### Mean nearest-neighbour distance and surface energy of films that contain gallium

This entry lists 11 films that contain gallium together with their mean nearest-neighbour distance and surface energy, which I obtained from PET-MAD-S 1.6 calculations in UPET.

| crystal | crystal structure | film | mean nearest-neighbour distance (Å) | surface energy (J/m²) |
|---|---|---|---|---|
| Ti2Ga(10-10) | P6_3/mmc | 7.7 Å | 2.62 | 2.288 |
| GaAlN2(11-20) | P3m1 | 4.8 Å | 1.84 | 2.249 |
| GaInP2(11-20) | P3m1 | 10.0 Å | 2.39 | 0.646 |
| Al2GaSb3(11-20) | P3m1 | 8.7 Å | 2.65 | 0.631 |
| Ga3As2P(100) | Imm2 | 8.0 Å | 2.37 | 0.727 |
| GaIn2As3(100) | I-4m2 | 6.3 Å | 2.55 | 0.640 |
| GaIn2SbAs2(010) | Imm2 | 12.9 Å | 2.56 | 0.587 |
| GaCuO2(10-10) | P6_3/mmc | 7.6 Å | 1.87 | 0.876 |
| Ga2InSb3(010) | Imm2 | 6.7 Å | 2.67 | 0.546 |
| YGaO3(001) | C2/m | 18.1 Å | 1.93 | 1.686 |
| GaIn2Sb3(010) | Imm2 | 13.5 Å | 2.73 | 0.477 |

There is a tendency for the surface energy to be lower in crystals whose mean nearest-neighbour distance is larger, but it does not hold for every pair. Compare Ti2Ga(10-10) with Ga3As2P(100): the first has the larger mean nearest-neighbour distance (2.62 Å against 2.37 Å) and still the higher surface energy (2.288 J/m² against 0.727 J/m²). I get a mean surface energy of 0.579 J/m² for the 5 crystals that contain indium and 1.409 J/m² for the remaining ones. In this set the surface energy is lowest for GaIn2Sb3(010) (0.477 J/m²) and highest for Ti2Ga(10-10) (2.288 J/m²). I note that GaAlN2(11-20) and GaCuO2(10-10) share nearly the same mean nearest-neighbour distance (1.84 Å, 1.87 Å) but differ clearly in surface energy (2.249 J/m², 0.876 J/m²).